Each row is one of 11 point defects in crystals that contain phosphorus, with its calculated gap between filled and empty levels and maximum atomic spin moment. The method was r2SCAN, and the program was VASP. All crystal structures had been relaxed with PBEsol before these calculations.

| crystal | crystal structure | defect | gap between filled and empty levels (eV) | max. spin moment of an atom (μB) |
|---|---|---|---|---|
| Al2InP3 | P3m1 | Al-on-P antisite (next to 1 Al and 3 In), cell of 24 atoms | 0.00 | 0.001 |
| Al6InP7 | R3m | P vacancy (site 5 of 7), cell of 41 atoms | 0.00 | 0.075 |
| Al2PN | P3m1 | P vacancy, −2% biaxial strain in the (0001) plane, cell of 35 atoms | 0.30 | 0.131 |
| BPO4 | I-4 | P vacancy, cell of 29 atoms | 1.07 | 0.171 |
| AlGaAsP | Pmm2 | As interstitial, cell of 33 atoms | 0.12 | 0.175 |
| AlP | wurtzite | Al-on-P antisite, cell of 36 atoms | 0.20 | 0.183 |
| Al5GaP6 | P3m1 | Al vacancy (site 3 of 5), cell of 35 atoms | 0.00 | 0.307 |
| B2PN | Cm | P vacancy (site 2 of 3), cell of 35 atoms | 0.60 | 0.328 |
| InPS4 | C2 | 25% As, +0.75% biaxial strain in the (100) plane | 0.37 | 0.374 |
| MoPO5 | P4/n | P-on-Mo antisite, cell of 28 atoms | 1.18 | 0.891 |
| NiP2O6 | P-31m | O vacancy, cell of 26 atoms | 1.22 | 1.729 |

The O vacancy in NiP2O6 has the largest maximum atomic spin moment in the table, 1.729 μB. The Al-on-P antisite in Al2InP3 has the smallest maximum atomic spin moment, 0.001 μB. Sort the rows by gap between filled and empty levels, and the maximum atomic spin moment mostly rises along with it. The P vacancy in Al2PN breaks the tendency. With 0.30 eV, its gap between filled and empty levels is larger than the 0.00 eV of the Al vacancy in Al5GaP6. Its maximum atomic spin moment of 0.131 μB is smaller than the 0.307 μB of the Al vacancy in Al5GaP6. A further exception: the P vacancy in BPO4 has a larger gap between filled and empty levels than the Al-on-P antisite in AlP (1.07 eV vs. 0.20 eV), but its maximum atomic spin moment is smaller (0.171 μB vs. 0.183 μB). The mean maximum atomic spin moment is 0.930 μB for the 3 crystals that contain oxygen, and 0.197 μB for the rest.